This entry collects calculated values of the density of states near the Fermi level, work function and surface energy for 6 films with (100) faces. All calculations were carried out in GPAW at the PBEsol level.

```
crystal       crystal structure    film  DOS within 0.2 eV of the Fermi level (states/eV per atom)  work function (eV)  surface energy (J/m²)
Ti8CN3(100)                Cmmm  10.4 Å                                                      0.864               3.512                  2.636
HfTiN(100)                 Cmmm   3.5 Å                                                      0.772               3.831                  2.305
AlNi(100)                  C2/m  10.7 Å                                                      0.595               4.549                  2.131
Zr2SiGe(100)             Pmn2_1  11.5 Å                                                      0.448               3.581                  1.899
CoNiSi4(100)             P4/nmm   7.5 Å                                                      0.409               5.042                  1.752
InNi2Bi(100)             Pmn2_1   8.1 Å                                                      0.662               4.342                  1.050
```

The highest density of states near the Fermi level in the table belongs to Ti8CN3(100) (0.864 states/eV per atom), the lowest to CoNiSi4(100) (0.409 states/eV per atom). In general, a higher surface energy goes together with a higher density of states near the Fermi level in this set, although the relation is not strict. One departure from this pattern concerns Zr2SiGe(100) and InNi2Bi(100). The surface energy of Zr2SiGe(100) is higher (1.899 J/m² against 1.050 J/m²), while its density of states near the Fermi level is lower (0.448 states/eV per atom against 0.662 states/eV per atom).